Calculated band gaps for crystals of space group Pmm2

We ran LDA calculations in PySCF 2.15.1 for 10 crystals of space group Pmm2. The table shows the resulting band gaps. Structure relaxation was done separately, with rev-vdW-DF2. Mean atomic masses were not calculated. They were taken from the formulas.

| crystal | band gap (eV) | mean atomic mass (u) |
|---|---|---|
| GaB3PN3 | 1.520 | 21.89 |
| WMo3S8 | 0.834 | 60.68 |
| WMo3Se8 | 0.824 | 91.95 |
| W3MoS8 | 0.757 | 75.33 |
| SnPb3O4 | 0.738 | 100.54 |
| WMo3Te8 | 0.710 | 124.37 |
| SiPb2C | 0.000 | 113.62 |
| Nb2WMoS8 | 0.000 | 60.17 |
| MoSn3Se8 | 0.000 | 90.32 |
| Nb3MoS8 | 0.000 | 52.60 |

- Along WMo3S8 0.834 eV, WMo3Se8 0.824 eV, WMo3Te8 0.710 eV, every step down the group gives a lower value of band gap.
- In these crystals, mean atomic mass and band gap do not appear to be related in any clear way.
- The mean atomic mass of WMo3Se8 (91.95 u) is close to that of MoSn3Se8 (90.32 u). The band gap, however, is 0.824 eV for WMo3Se8 and 0.000 eV for MoSn3Se8.

Band gaps calculated with LDA are usually smaller than measured ones.